# Calculated minimum direct gap and formation energy in crystals of space group P4mm

Calculated minimum direct gap and formation energy are given here for 11 crystals of space group P4mm. The method is r2SCAN, and the program is VASP 6.6.1. Unlike the other columns, the mean atomic mass follows directly from the formula.

| crystal | minimum direct gap (eV) | formation energy (eV/atom) | mean atomic mass (u) |
|---|---|---|---|
| Rb2Mg2SbP | 1.60 | -0.725 | 62.05 |
| BaNbNO2 | 2.05 | -2.577 | 55.25 |
| CaNbNO2 | 2.40 | -2.538 | 35.80 |
| SrCd2AsP | 1.09 | -0.603 | 83.67 |
| SnPbCl2F2 | 3.53 | -1.897 | 72.47 |
| Y3GaIn2N6 | 1.01 | -0.971 | 54.18 |
| SrTaNO2 | 1.78 | -2.664 | 62.91 |
| Mg3Pb3Se4S2 | 1.35 | -0.990 | 89.54 |
| NaNbO3 | 3.06 | -2.777 | 32.78 |
| BaCaZrTiO6 | 2.51 | -3.483 | 41.25 |
| BaTiPb2O6 | 1.33 | -2.238 | 69.56 |

The minimum direct gap ranges from 1.01 eV for Y3GaIn2N6 to 3.53 eV for SnPbCl2F2. The table shows a tendency. As the minimum direct gap grows, the formation energy mostly falls. Compare SnPbCl2F2 with SrTaNO2. The minimum direct gap of SnPbCl2F2 is larger: 3.53 eV against 1.78 eV. The formation energy of SnPbCl2F2 is higher: -1.897 eV/atom against -2.664 eV/atom. The crystals Mg3Pb3Se4S2 and BaTiPb2O6 have nearly the same minimum direct gap, 1.35 eV and 1.33 eV. Their formation energy differs clearly, with -0.990 eV/atom for Mg3Pb3Se4S2 and -2.238 eV/atom for BaTiPb2O6.

Calculations of this kind do not show whether all of these crystals can be made. Some of them exist only on paper.